Calculated values of density of states near the Fermi level and Fermi velocity are given below for 17 crystals with the Heusler structure. All calculations used LAK and were run in VASP 6.6.1. Before these calculations, all structures had been relaxed using PBE.

| crystal | DOS within 0.2 eV of the Fermi level (states/eV per atom) | mean Fermi velocity (×10⁵ m/s) |
|---|---|---|
| Ni2RuGe | 1.04 | 1.93 |
| MnFe2Ge | 1.03 | 2.80 |
| Ni2RuSn | 1.02 | 1.73 |
| Ni2RuSi | 0.95 | 2.00 |
| GaNi2Ru | 0.67 | 4.22 |
| TiAl2Pt | 0.39 | 4.92 |
| MnCo2Ge | 0.38 | 5.12 |
| MgRh2Sn | 0.38 | 4.52 |
| MgIr2Sn | 0.38 | 3.66 |
| LaInAg2 | 0.33 | 6.79 |
| Li2MnSn | 0.32 | 6.66 |
| Li2CuSn | 0.27 | 10.94 |
| Mg2AgAu | 0.26 | 13.11 |
| MnRh2Ge | 0.26 | 6.46 |
| Cd2AgAu | 0.25 | 14.85 |
| Zn2AgAu | 0.23 | 14.71 |
| Li2MgSn | 0.21 | 8.76 |

The density of states near the Fermi level ranges from 0.21 states/eV per atom for Li2MgSn to 1.04 states/eV per atom for Ni2RuGe. A higher density of states near the Fermi level tends to go with a lower Fermi velocity, although not in every case.

This does not hold for every pair. TiAl2Pt has the higher density of states near the Fermi level (0.39 states/eV per atom against 0.38 states/eV per atom for MgIr2Sn), yet its Fermi velocity is higher: 4.92 ×10⁵ m/s against 3.66 ×10⁵ m/s. The 4 crystals that contain ruthenium have a mean density of states near the Fermi level of 0.92 states/eV per atom, against 0.36 states/eV per atom for the remainder. Down one group of the periodic table, the density of states near the Fermi level does not follow a single trend: Ni2RuSi 0.95 states/eV per atom, Ni2RuGe 1.04 states/eV per atom, Ni2RuSn 1.02 states/eV per atom.